Net spin moments per atom for a set of crystals of two elements

For 16 crystals of two elements, the table gives the net spin moments per atom as calculated with HSE06. The calculations were run in the unnamed code. These values were computed on structures that had already been relaxed with PBEsol. The mean atomic mass in the table is not a result of the calculations. It follows directly from the formula.

```
crystal           mean atomic mass (u)  net moment per atom (μB)
FePb (P2_13)                    131.52                     1.356
Cr2O3 (R-3c)                     30.40                     0.000
Cr5Te8 (C2/m)                    98.52                     1.134
Fe4N (Pm-3m)                     47.48                     2.195
MnO2 (rutile)                    28.98                     0.000
Fe7Co (Fm-3m)                    56.23                     2.663
MnO (P4_2/mmc)                   35.47                     1.737
MnTe (Cmc2_1)                    91.27                     0.000
Fe3Co5 (I4/mmm)                  57.78                     2.289
MnGe (P2_13)                     63.78                     1.353
VO2 (P4_2/mnm)                   27.65                     0.333
Co3Se4 (C2/m)                    70.38                     0.168
ErS2 (P4/nmm)                    77.13                     0.996
FeTe (rock salt)                 91.72                     1.834
NiO (R-3m)                       37.35                     0.000
MnFe3 (P4/mmm)                   55.62                     2.908
```

Knowing the mean atomic mass of one of these crystals doesn't tell you much about its net spin moment per atom. With mean atomic masses of 91.27 u and 91.72 u, MnTe and FeTe hardly differ in this respect. In net spin moment per atom, though, they are clearly apart: 0.000 μB for MnTe and 1.834 μB for FeTe.